Calculations with r2SCAN in the unnamed plane-wave code give the Young's modulus and density shown here. The set holds 12 crystals that contain tungsten.

```
crystal	Young's modulus (GPa)	density (g/cm³)
Ni8W (I4/mmm)	259	11.03
NiPtW2 (Pmmm)	261	18.06
Al5CuRuW (P4/mmm)	267	7.13
WMo3O12 (Im-3m)	323	5.06
TaW2Mo (P4/mmm)	325	16.46
W3P2C (R32)	398	13.17
Nb2W2C3 (I4/mmm)	422	11.67
TaW3C4 (Pm-3m)	451	15.35
Nb2WCN2 (P-6m2)	494	10.47
MgWN2 (P6_3/mmc)	512	10.13
TiWC2 (P4/mmm)	570	10.45
Ta2WCN2 (P3m1)	630	15.16
```

Of all the crystals here, Ta2WCN2 has the highest Young's modulus. Its value is 630 GPa. The lowest Young's modulus is that of Ni8W, 259 GPa. Compare Young's modulus with density. No clear pattern emerges in this table.